### Young's modulus, elastic constant C11 and volume per atom of crystals that contain gallium

Below are Young's modulus, elastic constant C11 and volume per atom of 8 crystals that contain gallium. All values were calculated with PBEsol using CP2K 2026.2.

| crystal | Young's modulus (GPa) | C11 (GPa) | volume per atom (Å³) |
|---|---|---|---|
| GaB2PN2 (I-4m2) | 367.5 | 441.2 | 9.6 |
| GaN (zinc blende) | 262.1 | 265.4 | 11.6 |
| TiGaNi2 (Heusler) | 159.8 | 219.4 | 12.3 |
| HfZn2Ga (P4/mmm) | 180.3 | 202.5 | 15.8 |
| Ga2Pt (antifluorite) | 74.6 | 150.6 | 17.4 |
| Al2GaInS6 (P-3m1) | 82.7 | 120.6 | 19.8 |
| Li2GaPt (F-43m) | 98.7 | 112.4 | 13.5 |
| GaTlAsP (R3m) | 81.0 | 106.5 | 25.3 |

A higher elastic constant C11 tends to go with a smaller volume per atom in this set. Compare Ga2Pt with Li2GaPt: elastic constant C11 150.6 GPa and 112.4 GPa, volume per atom 17.4 Å³ and 13.5 Å³. Here the higher elastic constant C11 comes with the larger volume per atom. The volume per atom is largest for GaTlAsP at 25.3 Å³ and smallest for GaB2PN2 at 9.6 Å³.

Whether every crystal here can actually be made is not settled by these calculations, and some are known only on paper.